Here we give the minimum direct gap, volume per atom and effective electron mass of 9 crystals that contain magnesium. The values come from revTPSS calculations in VASP 6.6.1.

| crystal | minimum direct gap (eV) | volume per atom (Å³) | electron mass (mₑ) |
|---|---|---|---|
| Mg2NbAlO6 (Fm-3m) | 1.6 | 11.1 | 0.3 |
| Mg2SiO4 (spinel) | 5.0 | 9.5 | 0.4 |
| MgZn2Hg2S5 (Imm2) | 1.1 | 22.7 | 0.1 |
| KMgBi (P4/nmm) | 0.6 | 34.1 | 0.1 |
| Mg2TiSnO6 (P4/mmm) | 2.1 | 12.1 | 0.3 |
| Mg4Si2GeSnN8 (P1) | 2.9 | 11.9 | 0.3 |
| MgZn2O3 (R3) | 1.4 | 12.0 | 0.2 |
| MgS (rock salt) | 4.0 | 17.7 | 0.3 |
| KMgAs (P4/nmm) | 1.4 | 27.1 | 0.2 |

Of all crystals here, Mg2SiO4 has the largest minimum direct gap. Its value is 5.0 eV. The smallest minimum direct gap belongs to KMgBi, with 0.6 eV. In most cases, a crystal with a larger minimum direct gap also has a larger effective electron mass. This is a tendency, not a law.